We calculated the maximum gap near the Fermi level and change in volume per atom of 15 point defects in crystals that contain selenium. The method was HSE06. The calculations ran in the unnamed code.

| crystal | crystal structure | defect | max. gap near the Fermi level (eV) | change in volume (%) |
|---|---|---|---|---|
| Cd3Hg2SeS4 | I-4m2 | Sb-doped, cell of 30 atoms | 1.0 | 2.4 |
| Zn3Al2Se6 | R3 | 8.33% In | 1.9 | 2.1 |
| Sr5TeSe4 | I4/m | Sb-doped, cell of 40 atoms | 1.3 | 1.2 |
| CdAg2GeTe2Se2 | C2 | Mg-doped, cell of 32 atoms | 0.6 | 0.8 |
| Bi2SeO2 | I4/mmm | 7.69% Te | 1.0 | 0.8 |
| Sc2Se3 | R-3 | Sn-doped, cell of 40 atoms | 0.7 | 0.7 |
| InCuSe2 | I-42d | Tl-doped, cell of 32 atoms | 0.7 | 0.3 |
| Ag2HgSnSe2S2 | C2 | 12.5% Au | 0.9 | -0.2 |
| GeSe2 | I-42d | S-doped, cell of 48 atoms | 2.7 | -0.4 |
| In2Ag2Se3S | C2 | Ge-doped, cell of 32 atoms | 0.7 | -0.5 |
| LaGaSe2O | Pca2_1 | Zn-doped, cell of 40 atoms | 2.6 | -0.6 |
| Mg3Pb4Se4S3 | R3m | 25% Sn | 0.6 | -1.0 |
| Cu2ZnSnSe4 | I-4 | Ag-doped, cell of 32 atoms | 0.5 | -1.0 |
| Pb7Se2S5 | P-1 | Au-doped, cell of 28 atoms | 0.9 | -1.1 |
| In5AgSe4S4 | P-42m | Al-doped, cell of 28 atoms | 1.2 | -1.8 |

Sort the crystals by change in volume per atom. The maximum gap near the Fermi level then follows no clear trend. No crystal in the table has a change in volume per atom above that of Sb-doped Cd3Hg2SeS4, which is 2.4 %. No crystal has one below that of Al-doped In5AgSe4S4, which is -1.8 %.